**Calculated minimum direct gaps of crystals that contain antimony**

Calculations with r2SCAN in the unnamed plane-wave code give the minimum direct gaps of the 7 crystals that contain antimony listed below. The geometries are those obtained by relaxing each crystal with r2SCAN+rVV10. The mean atomic mass is not a calculated result. It follows directly from the formula.

| crystal | structure | mean atomic mass (u) | minimum direct gap (eV) |
|---|---|---|---|
| Bi4Sb2Te8S | C2/m | 142.2 | 0.4 |
| Sb2As4Te8S | C2/m | 106.4 | 0.4 |
| Ga2GeSb2Se7 | P3m1 | 84.0 | 0.6 |
| BiSb5Te6Se3 | Cm | 121.4 | 0.3 |
| BiSb3Te2Se4 | Cm | 114.5 | 0.5 |
| Ga2GeSb2S7 | P3m1 | 56.7 | 0.9 |
| Ge2Sb4Te7Se | Cm | 114.6 | 0.3 |

The minimum direct gap and the mean atomic mass tend to move in opposite directions: a larger minimum direct gap usually comes with a lower mean atomic mass. Bi4Sb2Te8S and Ge2Sb4Te7Se go against the tendency. With 0.4 eV against 0.3 eV, the minimum direct gap of Bi4Sb2Te8S is larger, while its mean atomic mass, 142.2 u, is higher than that of Ge2Sb4Te7Se, 114.6 u. The 3 crystals that contain germanium have a mean minimum direct gap of 0.6 eV, the others one of 0.4 eV.